Below are the minimum direct gap and ionisation energy of 9 films with (100) faces. They were calculated with SIESTA, using PBEsol+D3(BJ). The crystal structures had been relaxed with PBEsol before these calculations.

| crystal | crystal structure | film | minimum direct gap (eV) | ionisation energy (eV) |
|---|---|---|---|---|
| KCuS2(100) | Cmcm | 8.1 Å | 0.257 | 4.56 |
| AgAuTe(100) | Cmcm | 6.6 Å | 0.873 | 4.85 |
| NaAgO2(100) | C2/m | 11.2 Å | 0.907 | 5.45 |
| Ag2GeS3(100) | Cmc2_1 | 11.7 Å | 1.161 | 5.63 |
| GaIn2P3(100) | I-4m2 | 10.1 Å | 1.274 | 5.02 |
| Al3GaInAs5(100) | Imm2 | 4.1 Å | 1.654 | 5.18 |
| Ga3As2P(100) | Pmn2_1 | 4.0 Å | 1.854 | 5.26 |
| MgGeO3(100) | Pnma | 5.1 Å | 2.202 | 6.07 |
| Al2O3(100) | C2/m | 17.3 Å | 4.427 | 6.95 |

The highest ionisation energy was found for Al2O3(100), at 6.95 eV. The lowest ionisation energy belonged to KCuS2(100), at 4.56 eV. Crystals with a larger minimum direct gap mostly had a higher ionisation energy as well. GaIn2P3(100) was an exception when compared with NaAgO2(100). Its minimum direct gap was larger, 1.274 eV against 0.907 eV, and yet its ionisation energy was lower, 5.02 eV against 5.45 eV. Of the entries, 3 contain oxygen. Their mean ionisation energy was 6.16 eV, compared with 5.08 eV for the others.